The following table gives Poisson's ratio, transverse speed of sound and longitudinal speed of sound for 10 crystals that contain gallium. Each value is a calculated one. The method is PET-OMAD-S, and the program is UPET.

```
crystal,structure,Poisson's ratio,transverse speed of sound (km/s),longitudinal speed of sound (km/s)
Ga5As2PN2,R3m,0.3080,2.741,5.20
Ga2HgTe4,I-42m,0.3292,1.416,2.81
GaAg2BSeS3,P1,0.3544,2.086,4.39
BaAl2Ga2,Fmmm,0.2806,2.273,4.12
YSc3GaInN6,Cm,0.2717,4.046,7.23
Al2Ga2SbN3,Cm,0.2919,2.998,5.53
LiGa2CuTe4,I-4,0.3118,1.803,3.45
BaMgGa3,I-4m2,0.2372,2.244,3.82
Mg2AlGaAu4,P-6m2,0.3299,1.900,3.77
GaB2SbP2,P3m1,0.2400,3.778,6.46
```

GaAg2BSeS3 has the highest Poisson's ratio in the table, 0.3544. BaMgGa3 has the lowest, 0.2372. In most cases, a higher transverse speed of sound comes with a lower Poisson's ratio. Al2Ga2SbN3 and BaMgGa3 break the pattern. The transverse speed of sound is 2.998 km/s for Al2Ga2SbN3 and 2.244 km/s for BaMgGa3. The Poisson's ratio is 0.2919 for Al2Ga2SbN3 and 0.2372 for BaMgGa3, so that of Al2Ga2SbN3 is higher.